# Point defects in crystals that contain indium, calculated outward shift of the neighbours, gap between filled and empty levels and defect formation energy

In the table, 11 point defects in crystals that contain indium are given with their outward shift of the neighbours, gap between filled and empty levels and defect formation energy, which were obtained from r2SCAN calculations in the unnamed plane-wave code.

| crystal | crystal structure | defect | mean outward shift of neighbours (Å) | gap between filled and empty levels (eV) | defect formation energy (eV) |
|---|---|---|---|---|---|
| YSc4InN6 | C2 | In-on-Sc antisite (site 1 of 4), cell of 36 atoms | 0.05 | 1.35 | 4.602 |
| Al2GaInN4 | I-4 | In-on-Ga antisite, cell of 40 atoms | 0.16 | 2.48 | 1.213 |
| YGaIn2N4 | Cm | Ga-on-Y antisite, cell of 32 atoms | -0.21 | 0.75 | 2.197 |
| GaIn3SbP3 | R3m | Sb-on-Ga antisite, cell of 32 atoms | 0.22 | 0.73 | 1.933 |
| In5Sb2AsP2 | R3m | Sb-on-In antisite (next to 3 P and 1 Sb), cell of 30 atoms | 0.11 | 0.00 | 1.886 |
| Ga4In3Sb6As | Cm | As-on-Ga antisite (site 1 of 4), cell of 28 atoms | 0.09 | 0.14 | 1.537 |
| Ga2In3As5 | Imm2 | In vacancy (site 1 of 2), cell of 29 atoms | -0.34 | 0.00 | 3.675 |
| Sc3AlIn2N6 | P31m | Sc vacancy, cell of 35 atoms | 0.15 | 0.34 | 10.388 |
| In4SbAsP2 | Amm2 | In-on-Sb antisite, cell of 32 atoms | 0.00 | 0.00 | 1.523 |
| In7SbAs6 | I-4m2 | As-on-In antisite (site 4 of 4), cell of 28 atoms | -0.02 | 0.07 | 1.762 |
| Sc8Al2GaInN12 | P-1 | N vacancy (site 6 of 6), cell of 23 atoms | 0.06 | 0.00 | 4.729 |

The defect formation energy of the Sc vacancy in Sc3AlIn2N6, 10.388 eV, is the highest value in the table. At the other end, 1.213 eV is obtained for the In-on-Ga antisite in Al2GaInN4. No clear relation between outward shift of the neighbours and defect formation energy is seen in this table. Averaged over the 3 crystals that contain scandium, the defect formation energy is 6.573 eV. For the remaining crystals, the average is 1.966 eV.